# Computed Young's modulus, minimum optical phonon frequency, mean nearest-neighbour distance and density for a set of crystals of space group Cmm2

This entry collects the Young's modulus, minimum optical phonon frequency, mean nearest-neighbour distance and density of 10 crystals of space group Cmm2. The values are results of PET-OMAD-S calculations performed with UPET 0.3.1.

```
crystal,Young's modulus (GPa),min. optical phonon at Γ (cm⁻¹),mean nearest-neighbour distance (Å),density (g/cm³)
TaNbW2O8,300,127.4,1.99,9.3
Si4GeSn3,76,48.9,2.48,4.4
Hf2WMoSi8,241,86.8,2.63,8.2
Sc2Al3In3N8,157,95.8,2.00,5.0
Sc3Al3Ga2N8,178,135.1,1.95,4.0
Si3Ge2PbC2,119,70.4,2.11,5.7
Ta3NbWMo3,171,38.9,2.75,14.0
AlGa3Sb2As2,81,60.7,2.52,5.1
In2B2SbP3,52,36.6,2.17,5.1
TiVW2O8,300,137.3,1.93,7.8
```

The highest minimum optical phonon frequency in the table belongs to TiVW2O8 (137.3 cm⁻¹). The lowest is that of In2B2SbP3 (36.6 cm⁻¹). As a rule, the Young's modulus and the minimum optical phonon frequency rise together in this table, although individual crystals may depart from this. The tendency does not hold for Ta3NbWMo3 and Si3Ge2PbC2. With a Young's modulus of 171 GPa, Ta3NbWMo3 lies above Si3Ge2PbC2 at 119 GPa, yet the minimum optical phonon frequency of Ta3NbWMo3 is lower, with 38.9 cm⁻¹ against 70.4 cm⁻¹.